# Surface energy and mean nearest-neighbour distance across films that contain iridium

Below are calculated surface energy and mean nearest-neighbour distance for 14 films that contain iridium. Method: PET-OMAD-S, program: UPET.

```
crystal,crystal structure,film,surface energy (J/m²),mean nearest-neighbour distance (Å)
Ta2NbIr(110),Heusler,9.0 Å,2.49,2.676
Zr2Ir(101),I4/mcm,6.4 Å,1.85,2.664
CdIr4(10-11),R-3m,9.5 Å,2.28,2.633
PdIr(10-11),R-3m,7.1 Å,2.13,2.628
LaIrGe3(100),I4mm,8.8 Å,0.97,2.566
LaIrP(110),I4_1md,7.3 Å,1.14,2.525
NbIrSi(001),Pnma,10.9 Å,2.88,2.469
IrRuSi2(110),P4/mmm,14.8 Å,0.95,2.464
Al6Cu3Ir(11-20),P3m1,8.3 Å,1.36,2.454
IrRu3(100),Imm2,4.1 Å,3.47,2.443
TiIrSi2(010),P2_1/m,6.0 Å,1.65,2.406
PtIrSiGe(100),Pmn2_1,3.6 Å,1.32,2.383
Mn3Ir(10-10),P6_3/mmc,8.8 Å,2.99,2.379
PtIrSi2(010),P2_1/m,7.1 Å,2.04,2.342
```

I don't see any clear relation between surface energy and mean nearest-neighbour distance in this table. The highest surface energy belongs to IrRu3(100) (3.47 J/m²), the lowest to IrRuSi2(110) (0.95 J/m²).